### Results for point defects in crystals that contain selenium: change in volume per atom and distance to the site's neighbours

The following table gives the change in volume per atom and distance to the site's neighbours for 9 point defects in crystals that contain selenium. The values are results of PBE calculations run in VASP 6.6.1.

\begin{tabular}{lrrrr}
\hline
crystal & crystal structure & defect & change in volume (\%) & mean distance to neighbours (Å) \\
\hline
Cd3TeSeS & P3m1 & 16.7\% I & 3.195 & 3.1124 \\
Cd4TeSe3 & P3m1 & I-doped, +2.4\% biaxial strain in the (0001) plane, cell of 32 atoms & 1.802 & 3.0990 \\
FeSe2 & Pnnm & Sb-doped, cell of 24 atoms & 1.732 & 2.5346 \\
Zn4Te2SeS & P3m1 & Cd-doped, cell of 32 atoms & 1.530 & 2.6959 \\
PdSe & NiAs type & Au-doped, cell of 36 atoms & 0.848 & 2.7734 \\
Mg3Te2Se & P6\_3mc & Ga-doped, cell of 36 atoms & 0.311 & 2.7704 \\
Zn8SeS7 & P3m1 & 4.17\% Li & -0.067 & 2.4094 \\
MgHgSe2 & R3m & 7.14\% As & -0.119 & 2.5829 \\
LaCuSeO & P4/nmm & P-doped, cell of 32 atoms & -0.397 & 2.3256 \\
\hline
\end{tabular}

Of all crystals listed, Cd3TeSeS with 16.7% I shows the largest change in volume per atom (3.195 %). At the other end of the range stands P-doped LaCuSeO, with -0.397 %. The data suggest that distance to the site's neighbours and change in volume per atom are linked, in the sense that a larger change in volume per atom is mostly found together with a larger distance to the site's neighbours. A counterexample is provided by Ga-doped Mg3Te2Se and Sb-doped FeSe2. The former has the larger distance to the site's neighbours, 2.7704 Å as opposed to 2.5346 Å, but the smaller change in volume per atom, 0.311 % as opposed to 1.732 %. A comparison of group means shows that the 4 crystals that contain tellurium average 1.710 % in change in volume per atom, and the others 0.399 %.